Outward shift of the neighbours, maximum shift of a host atom and defect formation energy calculated for molybdenum vacancies

The values in the table were obtained from PET-OMat-S+D3(BJ) calculations in UPET 0.3.1 and cover the outward shift of the neighbours, maximum shift of a host atom and defect formation energy of 8 molybdenum vacancies.

| crystal | crystal structure | defect | mean outward shift of neighbours (Å) | max. shift of a host atom (Å) | defect formation energy (eV) |
|---|---|---|---|---|---|
| Mo4TeSeS6 | Cm | Mo vacancy (site 4 of 4), cell of 23 atoms | -0.046 | 0.358 | 4.95 |
| Mo4Te3S5 | P3m1 | Mo vacancy (site 1 of 4), cell of 35 atoms | -0.054 | 0.179 | 3.77 |
| WMoSeS3 | P3m1 | Mo vacancy, cell of 23 atoms | -0.042 | 0.140 | 5.53 |
| Mo2SeS3 | P-3m1 | Mo vacancy (next to 3 S and 3 Se), cell of 35 atoms | -0.051 | 0.138 | 5.31 |
| W2Mo2SeS7 | P3m1 | Mo vacancy (site 1 of 2), cell of 35 atoms | -0.002 | 0.076 | 6.37 |
| W3MoS8 | P-6m2 | Mo vacancy, cell of 47 atoms | -0.032 | 0.055 | 6.64 |
| WMo3S8 | Imm2 | Mo vacancy (site 2 of 2), cell of 23 atoms | -0.026 | 0.047 | 6.58 |
| WMoS4 | P-6m2 | Mo vacancy, +3% biaxial strain in the (0001) plane, cell of 23 atoms | 0.008 | 0.039 | 6.56 |

The Mo vacancy in WMoS4 gave the largest outward shift of the neighbours of all the crystals listed (0.008 Å), and the Mo vacancy in Mo4Te3S5 gave the smallest outward shift of the neighbours (-0.054 Å). A larger outward shift of the neighbours tended to go with a smaller maximum shift of a host atom in this set. The tendency did not hold for the Mo vacancy in Mo4TeSeS6 and the Mo vacancy in Mo4Te3S5. Although the outward shift of the neighbours of the Mo vacancy in Mo4TeSeS6 was larger (-0.046 Å, compared with -0.054 Å), its maximum shift of a host atom came out larger (0.358 Å, compared with 0.179 Å). The 5 crystals that contain tungsten had a mean outward shift of the neighbours of -0.019 Å, against -0.050 Å for the remaining crystals. All defects were treated as neutral. Their energies were taken relative to the pure elements, with which the atoms were exchanged.